Computed mean nearest-neighbour distance and density of crystals of space group Cm

The table summarizes the mean nearest-neighbour distance and density computed for 8 crystals of space group Cm, using the PBEsol method as implemented in VASP 6.6.1.

| crystal | mean nearest-neighbour distance (Å) | density (g/cm³) |
|---|---|---|
| Ta2MoSi5Ge | 2.64 | 8.661 |
| Al3Ga2As3N2 | 2.08 | 4.558 |
| BaSr3Mg2P3Cl3 | 2.66 | 3.088 |
| AlGaIn2SbAs3 | 2.55 | 5.181 |
| Cs4N3Cl3 | 2.64 | 3.152 |
| Hf2TaNi2Si3 | 2.41 | 10.663 |
| Bi3SbTe5Se | 3.01 | 7.549 |
| Mg2ZnCd2HgO6 | 2.02 | 6.278 |

The densities are not ordered in any evident manner by the mean nearest-neighbour distances. With 10.663 g/cm³, the density of Hf2TaNi2Si3 is the highest in the set. The lowest density, 3.088 g/cm³, is calculated for BaSr3Mg2P3Cl3.